The effective hole mass and volume per atom of crystals that contain nitrogen from calculations

This table gives calculated effective hole mass and volume per atom for 11 crystals that contain nitrogen. All values come from PBEsol calculations that we run in VASP 6.6.1.

| crystal | structure | hole mass (mₑ) | volume per atom (Å³) |
|---|---|---|---|
| Ca3SbN | Pm-3m | 0.14 | 22.271 |
| Sc2TiN2O2 | P-6m2 | 0.41 | 11.626 |
| YIn2N3 | Immm | 0.45 | 13.167 |
| Sc2InB2N5 | R-3m | 0.59 | 9.193 |
| Al2GaBN4 | I-42m | 0.60 | 9.354 |
| Si2SnN4 | Imma | 0.63 | 9.887 |
| AlB5N6 | P31m | 0.75 | 6.552 |
| SrGe6N8 | Imm2 | 1.31 | 13.569 |
| ScAl5N6 | P3m1 | 1.38 | 11.079 |
| Sc2GaInB2N6 | C2 | 1.89 | 11.198 |
| YAlIn2N4 | I-4 | 2.19 | 14.578 |

For this set of crystals, knowing the effective hole mass tells us little about the volume per atom. At 22.271 Å³, the volume per atom of Ca3SbN is the largest volume per atom in the table. The smallest volume per atom belongs to AlB5N6, with 6.552 Å³. Averaged over the 4 crystals that contain boron, the volume per atom is 9.074 Å³. For the remaining crystals, the mean is 13.740 Å³.